Point defects in crystals that contain phosphorus, defect formation energy and maximum atomic spin moment

For 8 point defects in crystals that contain phosphorus, the table gives the defect formation energy and maximum atomic spin moment as calculated with rev-vdW-DF2 in VASP.

```
crystal   crystal structure                                                                defect  defect formation energy (eV)  max. spin moment of an atom (μB)
BPS4                   I222  P vacancy, +2.4% biaxial strain in the (001) plane, cell of 35 atoms                           2.7                               0.1
NiPO3                  C2/m                                      H interstitial, cell of 31 atoms                          -1.0                               1.5
Ni2SbPS6               P31m                                   Sb-on-Ni antisite, cell of 30 atoms                           0.9                               0.5
MnPS3                  C2/m                                     S-on-P antisite, cell of 30 atoms                           2.0                               4.1
NiPS3                  C2/m                                           P vacancy, cell of 29 atoms                           0.7                               0.8
BP                    P-6m2                             P vacancy (site 1 of 2), cell of 35 atoms                           6.6                               0.1
AlPSe4                 I222                                          Al vacancy, cell of 35 atoms                           3.5                               0.2
MnNiP2S6                 C2                                    Mn-on-P antisite, cell of 30 atoms                          -0.3                               3.9
```

The highest defect formation energy belongs to the P vacancy in BP (6.6 eV), the lowest defect formation energy to the H interstitial in NiPO3 (-1.0 eV). A larger maximum atomic spin moment generally goes with a lower defect formation energy. An exception: the S-on-P antisite in MnPS3, with a larger maximum atomic spin moment than the H interstitial in NiPO3 (4.1 μB against 1.5 μB), has a defect formation energy of 2.0 eV, which is higher than the -1.0 eV of the H interstitial in NiPO3. Averaged over the 4 crystals that contain nickel, the defect formation energy is 0.1 eV. Averaged over the others, it is 3.7 eV.

The energies listed are those of neutral defects, where atoms are exchanged with the pure elements.